# Table of maximum zone-centre phonon frequency without LO shift, band gap, volume per atom and minimum optical phonon frequency for crystals that contain oxygen

Using CP2K 2026.2 with rev-vdW-DF2, we calculated the maximum zone-centre phonon frequency without LO shift, band gap, volume per atom and minimum optical phonon frequency for 7 crystals that contain oxygen. The table shows what came out.

```
crystal,"max. phonon at Γ, no LO shift (cm⁻¹)",band gap (eV),volume per atom (Å³),min. optical phonon at Γ (cm⁻¹)
RbLuO2 (R-3m),500.71,0.26,18.62,-102.5
SrTaO3 (cubic perovskite),610.34,0.00,13.09,103.6
LuAgO2 (R-3m),617.45,1.98,15.74,69.4
SrSnO3 (cubic perovskite),631.58,0.70,14.00,53.5
HfO2 (I4_1/amd),648.64,4.45,13.75,115.4
IrO2 (rutile),745.49,0.00,10.70,182.9
SiO2 (I4/mcm),1008.00,4.72,12.74,256.2
```

The largest volume per atom belongs to RbLuO2 (18.62 Å³). The smallest volume per atom belongs to IrO2 (10.70 Å³). The minimum optical phonon frequency and the volume per atom mostly move in opposite directions here. Not every pair fits. LuAgO2 has a minimum optical phonon frequency of 69.4 cm⁻¹ and SrSnO3 one of 53.5 cm⁻¹, so the minimum optical phonon frequency of LuAgO2 is higher, but the volume per atom of LuAgO2 is larger: 15.74 Å³, compared with 14.00 Å³ for SrSnO3.

A short word on reading the phonon frequencies below: where a value is negative, the frequency is in fact imaginary, which means the structure is unstable in this form.